### Results for crystals of 5 elements: band gap and longitudinal speed of sound

For 11 crystals of 5 elements, the band gap and longitudinal speed of sound were calculated with LDA, using CP2K. The results are collected in the following table. These calculations said nothing about whether all the crystals could actually be made, and several existed only on paper.

| crystal | structure | band gap (eV) | longitudinal speed of sound (km/s) |
|---|---|---|---|
| ZnCuAgGeS4 | I-4 | 0.4 | 5.112 |
| AlGaIn2Bi2As2 | Pmm2 | 0.0 | 3.665 |
| ZnAlGaSiAs4 | I-4 | 1.2 | 5.394 |
| AlGaIn2Sb2As2 | Pmm2 | 0.0 | 4.207 |
| RbKAlAgF6 | F-43m | 2.8 | 4.593 |
| Al2GaInSb2As2 | Pm | 0.2 | 4.584 |
| AlGaIn2As2P2 | Fmm2 | 0.7 | 5.090 |
| CuAgHgSnSe4 | I-4 | 0.0 | 3.628 |
| Al3Ga3Sb2As3P | P31m | 0.9 | 5.173 |
| AlGaIn2Sb3As | Amm2 | 0.0 | 4.076 |
| CsRbAgSbCl6 | F-43m | 0.9 | 3.743 |

As a tendency, the longitudinal speed of sound increased along with the band gap across the table. An exception was found in CsRbAgSbCl6 and Al2GaInSb2As2. Although the band gap was larger for CsRbAgSbCl6 (0.9 eV) than for Al2GaInSb2As2 (0.2 eV), the longitudinal speed of sound of CsRbAgSbCl6 was lower: 3.743 km/s against 4.584 km/s. The comparison of RbKAlAgF6 with Al3Ga3Sb2As3P gave one more exception. In spite of the larger band gap of RbKAlAgF6, 2.8 eV compared with 0.9 eV, its longitudinal speed of sound of 4.593 km/s was lower than the 5.173 km/s of Al3Ga3Sb2As3P. Of all the crystals listed, ZnAlGaSiAs4 had the highest longitudinal speed of sound and CuAgHgSnSe4 the lowest.